The table below covers 16 crystals that contain magnesium and gives the minimum optical phonon frequency, maximum zone-centre phonon frequency without LO shift and mean nearest-neighbour distance of each. PET-OMat-S+D3(BJ) calculations in UPET supply every value.

| crystal | structure | min. optical phonon at Γ (cm⁻¹) | max. phonon at Γ, no LO shift (cm⁻¹) | mean nearest-neighbour distance (Å) |
|---|---|---|---|---|
| RbLaMgMoO6 | F-43m | -169.67 | 804.1 | 2.1115 |
| MgB2Br8 | P-3m1 | -49.67 | 629.9 | 2.0782 |
| MgF2 | rutile | -39.46 | 507.4 | 1.9941 |
| Mg3Se2S | P-6m2 | -34.89 | 371.7 | 2.6642 |
| MgSc2Se4 | R-3m | -27.85 | 357.1 | 2.5411 |
| MgCd4TeS4 | I-4m2 | 25.70 | 346.5 | 2.5458 |
| MgZn2Cd3S6 | P3m1 | 27.49 | 386.0 | 2.4096 |
| MgCdTe2 | P3m1 | 28.24 | 251.7 | 2.7921 |
| MgCd5SeS5 | Cm | 36.85 | 347.5 | 2.5164 |
| Mg5TeSe4 | I-4m2 | 39.26 | 325.6 | 2.5891 |
| Mg5TeSeS3 | Imm2 | 40.74 | 377.1 | 2.5035 |
| MgCdPb2P4 | I-4 | 45.49 | 360.3 | 2.5503 |
| Mg3ZnTe4 | P-43m | 45.69 | 278.9 | 2.7038 |
| Mg3PbSe4 | P-43m | 48.92 | 279.6 | 2.6284 |
| MgZnO2 | P3m1 | 129.57 | 536.4 | 1.9812 |
| MgZnO2 | P4/mmm | 186.07 | 507.6 | 2.1248 |

At 2.7921 Å, the mean nearest-neighbour distance of MgCdTe2 is the largest in the table. MgZnO2 (P3m1) sits at the other end with 1.9812 Å. The data show a tendency for the maximum zone-centre phonon frequency without LO shift to fall as the mean nearest-neighbour distance rises, so crystals with a larger mean nearest-neighbour distance mostly show a lower maximum zone-centre phonon frequency without LO shift. Mg3Se2S breaks the pattern relative to MgCd4TeS4. Its mean nearest-neighbour distance is larger (2.6642 Å against 2.5458 Å), while its maximum zone-centre phonon frequency without LO shift is higher (371.7 cm⁻¹ against 346.5 cm⁻¹). Read each negative frequency in the table as an imaginary one. It indicates that the structure is not stable in this form.